The table below gives calculated values of the minimum direct gap and Young's modulus for 18 crystals that contain cadmium. All calculations used r2SCAN+rVV10 as implemented in VASP.

```
crystal,structure,minimum direct gap (eV),Young's modulus (GPa)
CdS,rock salt,2.4,104
CdF2,fluorite,4.2,98
CdH2O2,P-3m1,2.6,71
KCdF3,cubic perovskite,5.6,66
CsCdCl3,cubic perovskite,3.0,48
MgCdSeS,Pmm2,2.1,46
MgCdHgS3,P3m1,1.1,45
CdS,zinc blende,1.5,44
RbCdCl3,cubic perovskite,3.3,44
Cd2SeS,P-4m2,1.2,42
KCdCl3,cubic perovskite,3.4,41
MgCdHgSe3,P3m1,0.6,40
Cd4Se3S,P3m1,1.1,40
CdSe,zinc blende,1.0,39
CdSe,wurtzite,1.1,39
CdHgSeS,Pmm2,0.3,38
MgCdHgTe3,P3m1,0.7,36
CdTe,wurtzite,1.2,36
```

Moving down the group in the series KCdCl3 41 GPa, RbCdCl3 44 GPa, CsCdCl3 48 GPa, the Young's modulus rises at every step. There is a clear tendency for the minimum direct gap to be larger in crystals whose Young's modulus is higher. Exceptions do occur. MgCdSeS has a higher Young's modulus than KCdCl3 (46 GPa against 41 GPa), yet its minimum direct gap is smaller (2.1 eV against 3.4 eV).